Table of change in volume per atom and maximum gap near the Fermi level for point defects in crystals that contain oxygen

We look at 9 point defects in crystals that contain oxygen in this table. The change in volume per atom and maximum gap near the Fermi level were calculated with PBEsol, using the unnamed code.

| crystal | crystal structure | defect | change in volume (%) | max. gap near the Fermi level (eV) |
|---|---|---|---|---|
| In2O3 | R-3c | Li-doped, cell of 30 atoms | −0.747 | 1.2 |
| GeO2 | P4_2/mnm | P-doped, cell of 48 atoms | 0.224 | 1.3 |
| InCuO2 | R-3m | P-doped, cell of 28 atoms | 4.362 | 0.5 |
| HfO2 | P4_2/nmc | 25% Co | −1.535 | 2.0 |
| Ca4Bi2O | I4/mmm | 10% Te | −0.105 | 0.8 |
| Ba3SiO5 | I4/mcm | Ti-doped, cell of 36 atoms | 1.384 | 3.1 |
| TaNbO5 | Amm2 | W-doped, +2.4% biaxial strain in the (001) plane, cell of 28 atoms | −0.259 | 1.5 |
| MgZn6CdO8 | Cm | 16.7% Al | −0.353 | 0.9 |
| MgGeO3 | R-3 | S-doped, cell of 40 atoms | 3.771 | 3.0 |

In this table, the maximum gap near the Fermi level and the change in volume per atom show no clear relation. The maximum gap near the Fermi level spans a range from 0.5 eV for P-doped InCuO2 to 3.1 eV for Ti-doped Ba3SiO5.